**Distance to the site's neighbours and change in volume per atom of point defects in crystals that contain tantalum**

The table below lists distance to the site's neighbours and change in volume per atom for 19 point defects in crystals that contain tantalum, calculated with PBE in CP2K.

| crystal | crystal structure | defect | mean distance to neighbours (Å) | change in volume (%) |
|---|---|---|---|---|
| Hf3Ta2C5 | Immm | 20% B | 2.30 | 1.983 |
| TaNb2N3 | P-6m2 | 16.7% O | 2.31 | 0.747 |
| Ta3Pb | Pm-3n | 16.7% Nb | 3.14 | 0.153 |
| TaNbAl10 | P312 | 2.5% Sn | 2.94 | 1.362 |
| TiTaNb4N6 | P3m1 | 16.7% C | 2.20 | 1.175 |
| Ti2Ta3C5 | C2/m | 11.1% Nb | 2.23 | 0.111 |
| TaSi3Ge4 | P-43m | 16.7% Al | 2.51 | 0.744 |
| Ta3AlC2 | P6_3/mmc | 16.7% Cd | 3.02 | 1.136 |
| Ta5Si3 | I4/mcm | 5% Nb | 2.57 | 0.084 |
| TiTaSi2 | R-3m | 14.3% Zr | 2.66 | 1.027 |
| Ta2Nb2AsP3 | Cm | 25% Hf | 2.61 | 1.340 |
| TaSiC2 | P3m1 | 25% N, +4.5% biaxial strain in the (0001) plane | 2.02 | -2.001 |
| Hf6TaC7 | C2/m | 7.14% B | 2.34 | 0.820 |
| Ta2NbSi6 | C222 | 16.7% Al | 2.88 | 2.083 |
| TaNb4N5 | Amm2 | 10% F | 2.37 | 2.426 |
| Ba2TaSnO6 | P4/mmm | 8.33% H | 2.29 | 4.289 |
| Ta | bcc | 12.5% Mn | 2.82 | -4.876 |
| TaNbSb2 | Imm2 | 10% Se | 2.70 | -1.682 |
| TaNb5N6 | R32 | 20% Bi | 2.50 | 8.155 |

- Of all entries, TaNb5N6 with 20% Bi has the largest change in volume per atom, at 8.155 %. Ta with 12.5% Mn has the smallest, at -4.876 %.
- I see no consistent connection between change in volume per atom and distance to the site's neighbours in these data.
- Splitting the table, the 4 crystals that contain nitrogen average 3.126 % in change in volume per atom, against 0.438 % for all others.